## Results for films with (001) faces that contain nitrogen: electron affinity, surface energy, minimum direct gap and mean nearest-neighbour distance

Here you find 6 films with (001) faces that contain nitrogen, each with its electron affinity, surface energy, minimum direct gap and mean nearest-neighbour distance. These numbers come from r2SCAN calculations run in VASP.

<table>
<tr><th>crystal</th><th>crystal structure</th><th>film</th><th>electron affinity (eV)</th><th>surface energy (J/m²)</th><th>minimum direct gap (eV)</th><th>mean nearest-neighbour distance (Å)</th></tr>
<tr><td>Hf2N2O(001)</td><td>C2/c</td><td>7.2 Å</td><td>3.875</td><td>1.51</td><td>3.54</td><td>2.0451</td></tr>
<tr><td>YN(001)</td><td>rock salt</td><td>7.3 Å</td><td>2.517</td><td>1.16</td><td>0.77</td><td>2.3725</td></tr>
<tr><td>Sc2AlN3(001)</td><td>I4/mmm</td><td>13.1 Å</td><td>2.596</td><td>1.08</td><td>0.52</td><td>2.0595</td></tr>
<tr><td>AlN(001)</td><td>rock salt</td><td>10.1 Å</td><td>1.053</td><td>1.55</td><td>3.87</td><td>2.0056</td></tr>
<tr><td>SiN2(001)</td><td>Pa-3</td><td>6.7 Å</td><td>2.337</td><td>2.53</td><td>3.77</td><td>1.5980</td></tr>
<tr><td>HfMoN2O2(001)</td><td>C2/m</td><td>13.0 Å</td><td>5.835</td><td>0.67</td><td>1.57</td><td>1.8788</td></tr>
</table>

In most cases, the crystal with the higher surface energy also has the larger minimum direct gap. An exception: YN(001) has a surface energy of 1.16 J/m² and HfMoN2O2(001) one of 0.67 J/m², so the surface energy of YN(001) is higher. Even so, the minimum direct gap of YN(001) (0.77 eV) is smaller than that of HfMoN2O2(001) (1.57 eV). SiN2(001) has the highest surface energy of all entries (2.53 J/m²), while HfMoN2O2(001) has the lowest (0.67 J/m²).